## Point defects in crystals that contain aluminium: change in volume per atom, density of states near the Fermi level and distance to the site's neighbours

The table below lists the change in volume per atom, density of states near the Fermi level and distance to the site's neighbours of 10 point defects in crystals that contain aluminium, all calculated with r2SCAN+SOC in the unnamed code.

| crystal | crystal structure | defect | change in volume (%) | DOS within 0.4 eV of the Fermi level (states/eV per atom) | mean distance to neighbours (Å) |
|---|---|---|---|---|---|
| ScAl2 | cubic Laves | Hf-doped, cell of 24 atoms | -0.781 | 0.463 | 3.1437 |
| Nb2AlMo2C3 | P6_3/mmc | 16.7% Cd | 0.643 | 0.416 | 3.0382 |
| Ti4AlRu5 | P4/mmm | 12.5% Hf | 1.782 | 0.279 | 2.8613 |
| TiTaAl2 | P4/mmm | Ga-doped, cell of 32 atoms | -0.193 | 0.554 | 2.8380 |
| AlPt3 | Cu3Au type | Au-doped, cell of 32 atoms | 0.469 | 0.544 | 2.7785 |
| VAl3 | I4/mmm | 11.1% Ta | 1.022 | 0.197 | 2.7759 |
| Al | I4/mmm | 3.12% Ru | -1.431 | 0.354 | 2.7480 |
| AlPd | P2_13 | Ge-doped, cell of 32 atoms | 0.245 | 0.207 | 2.6078 |
| AlCo | CsCl type | Pb-doped, cell of 32 atoms | 3.043 | 0.555 | 2.5354 |
| Nb2Al3Cu | P6_3/mmc | 8.33% Pd | 0.305 | 0.321 | 2.5131 |

As for the density of states near the Fermi level, the two ends of the range are marked by Pb-doped AlCo with 0.555 states/eV per atom and by VAl3 with 11.1% Ta with 0.197 states/eV per atom. Knowing the density of states near the Fermi level of a crystal here tells you little about its distance to the site's neighbours, since the two show no clear connection.